### Comparison of crystals that contain aluminium by shear modulus and Fermi velocity

The shear modulus and Fermi velocity of 8 crystals that contain aluminium follow, all computed in VASP with PBEsol.

```
crystal                shear modulus (GPa)  mean Fermi velocity (×10⁵ m/s)
AlInPt (half-Heusler)                28.90                          10.875
AlBAsN (Pmm2)                        66.39                           8.334
AlCoAg (I4mm)                        64.33                           4.258
Al2CuAg (P2/m)                       35.60                           8.768
AlCoNiRu (F-43m)                     73.70                           1.920
AlNiCu (Imm2)                        51.98                           6.279
AlInSbP (Pmm2)                       29.39                           9.437
ZnAlPd (half-Heusler)                13.00                          10.314
```

Crystals with a higher shear modulus tend to have a lower Fermi velocity. Not every pair follows the rule. The shear modulus of AlInPt is higher than that of ZnAlPd, 28.90 GPa against 13.00 GPa, yet its Fermi velocity, 10.875 ×10⁵ m/s, is higher than that of ZnAlPd, 10.314 ×10⁵ m/s. The shear modulus ranges from 13.00 GPa for ZnAlPd to 73.70 GPa for AlCoNiRu.

Not every crystal here is known to be makeable. Calculations of this kind cannot settle that, and some of the structures exist only on paper.